**Crystals that contain aluminium: minimum optical phonon frequency, shear modulus and Debye temperature**

Below you'll find the minimum optical phonon frequency, shear modulus and Debye temperature of 15 crystals that contain aluminium. Everything was calculated in the unnamed plane-wave code at the PBEsol level.

```
crystal,min. optical phonon at Γ (cm⁻¹),shear modulus (GPa),elastic Debye temperature (K)
AlMo2B2 (Cmmm),214.0,144.1,662
Al3CoNiRu (P3m1),189.8,99.3,550
AlCuRu (I4mm),189.1,67.2,407
Al5Co (I4/mcm),137.7,51.8,514
TiAl2W5 (P-4m2),105.9,130.5,409
LaAl2 (cubic Laves),105.3,48.3,371
BeAl2SiAs4 (I-42m),101.8,46.6,415
Sc3Al3Ga5BN12 (P31m),87.4,69.0,579
ScAl5N6 (P3m1),86.0,87.2,767
Al4AsP3 (Amm2),81.5,44.1,484
Al2InSb2As (Cm),47.9,28.3,266
Al2Ga2SbP3 (Amm2),47.8,42.0,391
Al2CuAgTe4 (I-42m),45.5,20.5,214
AlGa3Sb3As (Cm),43.5,31.7,273
AlIn2Sb2P (P3m1),32.4,25.1,241
```

Of all the crystals listed, ScAl5N6 comes out with the highest Debye temperature, 767 K, while Al2CuAgTe4 has the lowest, 214 K. There's a general trend here: the higher the Debye temperature, the higher the shear modulus, more or less. One exception is Al5Co against TiAl2W5: Al5Co has the higher Debye temperature (514 K versus 409 K), but its shear modulus is lower, 51.8 GPa versus 130.5 GPa. The 4 crystals that contain antimony have a mean Debye temperature of 293 K, the rest 488 K.